## Results for crystals of space group Pnma that contain palladium: lattice parameter b and lattice parameter a

I computed the lattice parameter b and lattice parameter a of 6 crystals of space group Pnma that contain palladium at the PBE level with CP2K 2026.2, and the table below summarizes the values.

| crystal | b (Å) | a (Å) |
|---|---|---|
| CoPdAs | 3.6949 | 6.5275 |
| PdSi | 3.4964 | 5.6240 |
| PdWSi | 3.6013 | 6.5697 |
| PdGe | 3.5947 | 5.8995 |
| HfPdSi | 3.8866 | 6.6037 |
| ZnPd2 | 4.2150 | 5.4227 |

The lattice parameters a show no clear dependence on the lattice parameters b in this table.